The table below lists the minimum direct gaps of 11 crystals with the zinc-blende structure, calculated with AM05 in Elk 10.4.9. The geometries had been optimized with PBE prior to the calculations reported here. The mean atomic mass in the table is not a calculated result but follows directly from the chemical formula.

| crystal | minimum direct gap (eV) | mean atomic mass (u) |
|---|---|---|
| CdTe | 0.538 | 120 |
| ZnTe | 1.060 | 96 |
| MgTe | 2.327 | 76 |
| SiSn | 0.402 | 73 |
| InP | 0.429 | 73 |
| BSb | 2.479 | 66 |
| SiGe | 1.282 | 50 |
| BAs | 3.209 | 43 |
| BP | 3.334 | 21 |
| SiC | 4.440 | 20 |
| BN | 8.716 | 12 |

The mean atomic mass and the minimum direct gap tend to move in opposite directions: where the mean atomic mass is higher, the minimum direct gap is mostly smaller. The trend does not hold for ZnTe and SiSn. Although the mean atomic mass of ZnTe is higher, at 96 u compared with 73 u, its minimum direct gap is larger: 1.060 eV against 0.402 eV.